# Effective electron mass and band gap in crystals of space group R3m

The effective electron mass and band gap of 8 crystals of space group R3m were calculated with LDA in VASP 6.6.1 and are tabulated below. The crystal structures were relaxed beforehand with PBEsol.

| crystal | electron mass (mₑ) | band gap (eV) |
|---|---|---|
| GaIn6P7 | 0.05 | 0.360 |
| ScGaHgO4 | 0.29 | 0.951 |
| ZnAl3GaCdO8 | 0.30 | 2.877 |
| ScAgO2 | 0.46 | 1.875 |
| ZrSiC2 | 0.48 | 0.922 |
| Ti2Pt2SiGe | 0.53 | 0.865 |
| K3LiNb4O12 | 0.74 | 2.210 |
| Ti2NiPtGe2 | 2.50 | 0.824 |

- Among these crystals the effective electron mass is largest for Ti2NiPtGe2 (2.50 mₑ) and smallest for GaIn6P7 (0.05 mₑ).
- Band gap and effective electron mass are not clearly related in these crystals.
- Averaged over the 3 crystals that contain gallium, the effective electron mass is 0.21 mₑ, compared with 0.94 mₑ for the rest.

The calculations do not establish whether all of these crystals can be made, and some of them exist only on paper.